**Summary of elastic constant C44, shear modulus and elastic constant C11 across crystals of space group P6_3/mmc**

The table lists elastic constant C44, shear modulus and elastic constant C11 for 19 crystals of space group P6_3/mmc, calculated with PET-MAD-S 1.6 in UPET 0.3.1.

| crystal | C44 (GPa) | shear modulus (GPa) | C11 (GPa) |
|---|---|---|---|
| Cs2Te | 7 | 6.9 | 29.62 |
| Sn | 17 | 20.1 | 68.52 |
| Mg3Sn | 13 | 16.8 | 74.26 |
| BaAgBi | 22 | 24.6 | 83.59 |
| LiBeBi | 7 | 21.2 | 131.17 |
| Al | 25 | 31.7 | 139.07 |
| LiBeSb | 10 | 25.7 | 143.37 |
| Si | 46 | 55.5 | 166.64 |
| InCuO2 | 18 | 36.8 | 177.24 |
| LiBeAs | 18 | 36.3 | 183.67 |
| V2GaP | 136 | 78.8 | 222.19 |
| ScTaP2 | 101 | 77.2 | 229.17 |
| Ta2CS | 118 | 101.5 | 303.85 |
| Zr4AlN3 | 130 | 112.4 | 312.12 |
| Ti2Al3C4 | 160 | 144.9 | 388.14 |
| RuWN2 | 94 | 85.2 | 406.80 |
| ZrHfN2 | 168 | 158.2 | 418.82 |
| AlW2N | 145 | 148.8 | 441.40 |
| C | 439 | 493.4 | 1103.22 |

The shear modulus spans 6.9 GPa (Cs2Te) to 493.4 GPa (C). Crystals with a higher elastic constant C11 mostly have a higher shear modulus. The comparison between LiBeAs and Si breaks the pattern. The elastic constant C11 is 183.67 GPa for LiBeAs and 166.64 GPa for Si, but the shear modulus of LiBeAs, 36.3 GPa, is lower than the 55.5 GPa found for Si. Going down the group in LiBeAs 36.3 GPa, LiBeSb 25.7 GPa, LiBeBi 21.2 GPa, the shear modulus goes down at each step. Crystals that contain carbon, 3 in all, show a mean shear modulus of 246.6 GPa. For the others the mean is 58.5 GPa.